Below are the basal-plane thermal expansion coefficient at 300 K and basal-plane lattice thermal conductivity at 300 K of 11 crystals of three elements. Each value comes from a PET-OMAD-S calculation carried out in UPET.

```
crystal,structure,basal-plane thermal expansion coefficient at 300 K (×10⁻⁶/K),basal-plane lattice thermal conductivity at 300 K (W/(m K))
AlGa3P4,P3m1,6,54.15
AlCuO2,P6_3/mmc,11,46.28
AlIn3P4,P3m1,7,33.12
YCuO2,P6_3/mmc,-2,15.95
LiBeP,P4/nmm,18,12.57
MgZn2Te3,P3m1,11,10.63
LaScO3,P-6m2,14,7.88
Na2HgO2,I4/mmm,27,4.22
RbTlO2,R-3m,16,4.15
RbLuSe2,R-3m,16,3.23
BaLiAs,P-6m2,18,2.43
```

The largest basal-plane thermal expansion coefficient at 300 K belongs to Na2HgO2 (27 ×10⁻⁶/K) and the smallest to YCuO2 (-2 ×10⁻⁶/K). On the whole, the basal-plane thermal expansion coefficient at 300 K is smaller where the basal-plane lattice thermal conductivity at 300 K is higher, although the rule is not strict. Not every pair fits, however. Compared with YCuO2, AlCuO2 has the higher basal-plane lattice thermal conductivity at 300 K, 46.28 W/(m K) against 15.95 W/(m K), and still its basal-plane thermal expansion coefficient at 300 K of 11 ×10⁻⁶/K is larger than the -2 ×10⁻⁶/K of YCuO2. Among the crystals, 3 contain aluminium. Their basal-plane thermal expansion coefficient at 300 K averages 8 ×10⁻⁶/K, while that of the others averages 15 ×10⁻⁶/K.